# Volume per atom, density of states near the Fermi level, density and net spin moment per atom for a set of crystals of three elements

This table collects calculated volume per atom, density of states near the Fermi level, density and net spin moment per atom for 9 crystals of three elements. The calculations were carried out in GPAW 26.7.0 with PBE+D3(BJ).

```
crystal  structure  volume per atom (Å³)  DOS within 0.2 eV of the Fermi level (states/eV per atom)  density (g/cm³)  net moment per atom (μB)
VMoSe4       P-6m2                  19.5                                                        0.2              6.6                     0.146
VSn2Se6      P-3m1                  23.3                                                        0.4              6.0                     0.131
TiVS4        P-3m1                  17.0                                                        0.4              3.7                     0.110
VPtSe4       P-3m1                  20.0                                                        0.4              7.8                     0.205
VAlSe4        P2/m                  20.2                                                        0.5              5.4                     0.063
ReMoTe4      P-6m2                  24.0                                                        0.6              9.2                     0.083
TiVCl6       P-31m                  23.3                                                        0.7              2.8                     0.251
VReSe4       P-6m2                  19.0                                                        0.8              8.1                     0.145
Mo2PTe2       R-3m                  20.7                                                        0.9              7.7                     0.142
```

For these crystals, the net spin moment per atom and the volume per atom seem to vary independently of each other. The net spin moment per atom is largest for TiVCl6, at 0.251 μB, and smallest for VAlSe4, at 0.063 μB.